Calculated change in volume per atom and maximum gap near the Fermi level of point defects in crystals that contain tungsten

The table below lists the change in volume per atom and maximum gap near the Fermi level of 6 point defects in crystals that contain tungsten. All values were calculated with rev-vdW-DF2 in VASP.

```json
[
  {"crystal": "WMo3S8", "crystal structure": "Pmm2", "defect": "Se-doped, cell of 24 atoms", "change in volume (%)": 1.04, "max. gap near the Fermi level (eV)": 0.826},
  {"crystal": "WMo3Te6Se2", "crystal structure": "Pm", "defect": "8.33% Bi", "change in volume (%)": -0.16, "max. gap near the Fermi level (eV)": 0.570},
  {"crystal": "WTeS", "crystal structure": "P-6m2", "defect": "As-doped, cell of 24 atoms", "change in volume (%)": -0.22, "max. gap near the Fermi level (eV)": 0.439},
  {"crystal": "W4TeSe4S3", "crystal structure": "P3m1", "defect": "As-doped, cell of 36 atoms", "change in volume (%)": -0.27, "max. gap near the Fermi level (eV)": 0.313},
  {"crystal": "W4Se5S3", "crystal structure": "P3m1", "defect": "Cl-doped, cell of 36 atoms", "change in volume (%)": -0.74, "max. gap near the Fermi level (eV)": 0.347},
  {"crystal": "WMoTe3Se", "crystal structure": "P-3m1", "defect": "S-doped, cell of 36 atoms", "change in volume (%)": -1.03, "max. gap near the Fermi level (eV)": 0.300}
]
```

In the change in volume per atom column, the top value is found for Se-doped WMo3S8 and the bottom value for S-doped WMoTe3Se, 1.04 % and -1.03 % respectively. The change in volume per atom and the maximum gap near the Fermi level move mostly in the same direction: a larger change in volume per atom usually goes with a larger maximum gap near the Fermi level. Compare As-doped W4TeSe4S3 with Cl-doped W4Se5S3: although As-doped W4TeSe4S3 has the larger change in volume per atom, -0.27 % as opposed to -0.74 %, its maximum gap near the Fermi level (0.313 eV) is smaller than that of Cl-doped W4Se5S3 (0.347 eV).